### Computed change in volume per atom, density of states near the Fermi level and distance to the site's neighbours for a set of point defects in crystals that contain nitrogen

The table below lists the change in volume per atom, density of states near the Fermi level and distance to the site's neighbours of 8 point defects in crystals that contain nitrogen. All values were calculated with r2SCAN using the unnamed code.

\begin{tabular}{lrrrrr}
\hline
crystal & crystal structure & defect & change in volume (\%) & DOS within 0.4 eV of the Fermi level (states/eV per atom) & mean distance to neighbours (Å) \\
\hline
LaNiBN & P4/nmm & 12.5\% S & 2.98 & 0.415 & 1.93 \\
HfTi3N4 & Cmmm & 8.33\% Pb & 4.88 & 0.411 & 2.34 \\
TaN & WC type & S-doped, cell of 36 atoms & 2.38 & 0.074 & 2.34 \\
TaMoN2 & P-6 & Sn-doped, cell of 36 atoms & 1.83 & 0.448 & 2.25 \\
WMo7N8 & Pmm2 & 12.5\% P & 5.79 & 0.413 & 2.34 \\
W2MoN3 & P-6m2 & O-doped, +2\% biaxial strain in the (0001) plane, cell of 24 atoms & 0.86 & 0.492 & 2.29 \\
Ti2InN & P6\_3/mmc & Cd-doped, cell of 32 atoms & 0.05 & 0.506 & 3.03 \\
Ti2AlN & P6\_3/mmc & 6.25\% Pb & 3.49 & 0.419 & 2.69 \\
\hline
\end{tabular}

The density of states near the Fermi level of Cd-doped Ti2InN, 0.506 states/eV per atom, is the highest in the table, while that of S-doped TaN, 0.074 states/eV per atom, is the lowest. If we compare the change in volume per atom with the density of states near the Fermi level, we see a general tendency for a larger change in volume per atom to come with a lower density of states near the Fermi level. An exception is WMo7N8 with 12.5% P. Its change in volume per atom (5.79 %) is larger than that of S-doped TaN (2.38 %), while its density of states near the Fermi level (0.413 states/eV per atom) is higher than that of S-doped TaN (0.074 states/eV per atom).